Below you'll find density and volume per atom for 8 crystals of space group P-3m1. These are calculated values (PBE, run in VASP 6.6.1). The values for mean atomic mass follow from the formula alone and weren't calculated.

| crystal | density (g/cm³) | mean atomic mass (u) | volume per atom (Å³) |
|---|---|---|---|
| ZrW3B2 | 12.7 | 110.7 | 14.48 |
| NbOs2Te3 | 11.8 | 142.7 | 20.16 |
| TaAgS2 | 8.0 | 88.2 | 18.28 |
| Ge2Sb | 6.4 | 89.0 | 23.04 |
| LiGe4N3 | 5.3 | 42.4 | 13.40 |
| Si4N | 3.4 | 25.3 | 12.43 |
| Na2B3 | 1.9 | 15.7 | 13.40 |
| Cs | 1.9 | 132.9 | 116.96 |

Of all the crystals listed, Cs has the largest volume per atom and Si4N the smallest volume per atom: 116.96 Å³ and 12.43 Å³, respectively. Going up in mean atomic mass, the volume per atom mostly goes up as well: a higher mean atomic mass tends to come with a larger volume per atom. One exception is ZrW3B2 compared with TaAgS2: the mean atomic mass of ZrW3B2 is higher (110.7 u against 88.2 u), but its volume per atom is smaller, at 14.48 Å³ against 18.28 Å³.